**Crystals of space group P-4m2: density and mean nearest-neighbour distance**

The table covers 11 crystals of space group P-4m2. Their density and mean nearest-neighbour distance were not measured but calculated, using optB88-vdW as implemented in VASP.

```
crystal	density (g/cm³)	mean nearest-neighbour distance (Å)
In2AsP	4.99	2.61
ScInHgC2	6.98	2.41
GePbC2	8.25	2.10
SiPbC2	7.62	2.02
Ge3Sn	5.13	2.58
Ga2PN	4.82	2.12
GaAlAs2	4.34	2.48
SnPbC2	8.19	2.24
ScInCdC2	5.56	2.37
LiGaTe2	4.60	2.68
ScZnInC2	5.28	2.27
```

The largest mean nearest-neighbour distance in the table belonged to LiGaTe2 (2.68 Å), the smallest to SiPbC2 (2.02 Å). A larger mean nearest-neighbour distance tended to go with a lower density in this table.

ScInHgC2 and Ga2PN did not fit this. The mean nearest-neighbour distance of ScInHgC2 was larger (2.41 Å against 2.12 Å), but its density, 6.98 g/cm³, was higher than the 4.82 g/cm³ of Ga2PN. Another exception was found for In2AsP, which had a larger mean nearest-neighbour distance than GaAlAs2 (2.61 Å and 2.48 Å) but a density that was higher (4.99 g/cm³ and 4.34 g/cm³).